Calculated Debye temperature and volume per atom for crystals of space group P4/mmm

In this example, SevenNet and SevenNet-0 were used to calculate the Debye temperature and volume per atom for 16 crystals of space group P4/mmm, and the results are collected in the table below.

| crystal | elastic Debye temperature (K) | volume per atom (Å³) |
|---|---|---|
| NaBi | 117.62 | 29.154 |
| BaZrAl2O6 | 608.12 | 10.889 |
| TaNbC2 | 519.42 | 11.344 |
| Co6PdPt | 302.90 | 12.110 |
| PbSnS2 | 208.42 | 25.961 |
| TaCo2Ag | 261.17 | 13.874 |
| MgZnTe2 | 229.66 | 25.494 |
| Ca2MgSbN | 366.18 | 20.991 |
| NaInO | 293.41 | 17.385 |
| Y3InP2N2 | 396.51 | 19.219 |
| SrCaNb2O6 | 494.11 | 13.466 |
| CaCuSe2 | 170.80 | 23.196 |
| Ba2ZrPbO6 | 413.93 | 15.898 |
| WSiGe | 292.98 | 14.622 |
| Zr2Hf2O | 300.25 | 18.319 |
| Ba2CoNiO5 | 342.42 | 14.222 |

A quick scan shows that the Debye temperature ranges from 117.62 K for NaBi up to 608.12 K for BaZrAl2O6. As a general pattern, the volume per atom tends to be smaller where the Debye temperature is higher. Some crystals may not follow it. Exceptions do occur, such as Ca2MgSbN compared with TaCo2Ag. With 366.18 K against 261.17 K, Ca2MgSbN has the higher Debye temperature, but its volume per atom (20.991 Å³) is larger than that of TaCo2Ag (13.874 Å³). Here is another way to group the data. Taking only the 3 crystals that contain barium, the mean Debye temperature is 454.82 K. All the others give 304.11 K.